For 8 crystals that contain thallium, the mean nearest-neighbour distance, density and density of states near the Fermi level were calculated with PBE, using GPAW 26.7.0, and the results are collected in the following table.

```
crystal            structure  mean nearest-neighbour distance (Å)  density (g/cm³)  DOS within 0.2 eV of the Fermi level (states/eV per atom)
TiTl3F6                Fm-3m                                 2.30              6.4                                                       0.76
InTlPt          half-Heusler                                 2.86             11.9                                                       0.43
LaMnTlMoO6             F-43m                                 2.14              7.7                                                       0.38
TlCdAg2                 Pmm2                                 3.00             10.4                                                       0.30
CsTlI3      cubic perovskite                                 3.40              4.8                                                       0.29
GaTlTe2                 R-3m                                 3.01              7.3                                                       0.26
RbTl2Bi              Heusler                                 3.59              8.2                                                       0.18
KTl2Bi               Heusler                                 3.53              8.0                                                       0.13
```

If the crystals are compared pairwise, the one with the higher density of states near the Fermi level mostly has the smaller mean nearest-neighbour distance. Exceptions do occur. For TiTl3F6, a density of states near the Fermi level of 0.76 states/eV per atom is found together with a mean nearest-neighbour distance of 2.30 Å, and for LaMnTlMoO6, a density of states near the Fermi level of 0.38 states/eV per atom together with a mean nearest-neighbour distance of 2.14 Å. Thus TiTl3F6 has the higher density of states near the Fermi level, but its mean nearest-neighbour distance is larger. The highest density of states near the Fermi level in the table is found for TiTl3F6, at 0.76 states/eV per atom, and the lowest density of states near the Fermi level for KTl2Bi, at 0.13 states/eV per atom.